## Computed mean nearest-neighbour distance and density of crystals of three elements

I calculated the mean nearest-neighbour distance and density of 11 crystals of three elements with PET-OMAD-S, using UPET 0.3.1, and collected the results in the following table. The column with the mean atomic mass was added from the formulas and was not an output of the calculations.

\begin{tabular}{lrrr}
\hline
crystal & mean nearest-neighbour distance (Å) & density (g/cm³) & mean atomic mass (u) \\
\hline
HfInAu (half-Heusler) & 2.7661 & 12.492 & 163.43 \\
Ta5NbN3 (Cm) & 2.1364 & 14.626 & 115.52 \\
CsSrBr3 (Pnma) & 3.1152 & 3.876 & 92.05 \\
Al2RhIr (P4/mmm) & 2.5808 & 10.952 & 87.27 \\
Cd3PbS4 (R3m) & 2.5571 & 5.200 & 84.08 \\
Zr4As5P3 (Pm) & 2.6587 & 6.470 & 69.37 \\
Ca3BiN (Pm-3m) & 2.6225 & 5.015 & 68.64 \\
Zn2CdS3 (P3m1) & 2.3479 & 4.479 & 56.56 \\
Cs3KH4 (Pm-3m) & 3.0639 & 3.189 & 55.23 \\
MgZn3O4 (P3m1) & 1.9717 & 4.988 & 35.56 \\
Mg3N2O8 (P2\_1/c) & 1.5163 & 2.781 & 17.61 \\
\hline
\end{tabular}

When the crystals were compared, those with a higher mean atomic mass mostly also had a higher density. This did not hold for CsSrBr3 and Zr4As5P3. The mean atomic mass of CsSrBr3 was higher, 92.05 u against 69.37 u, yet its density was lower, 3.876 g/cm³ against 6.470 g/cm³. The lower density of CsSrBr3 came from the space its atoms occupied. Its volume per atom was 39.43 Å³, compared with 17.80 Å³ for Zr4As5P3, and this outweighed the higher atomic mass. Ta5NbN3 had the highest density of all the crystals, 14.626 g/cm³, whereas the density of Mg3N2O8 was the lowest, 2.781 g/cm³.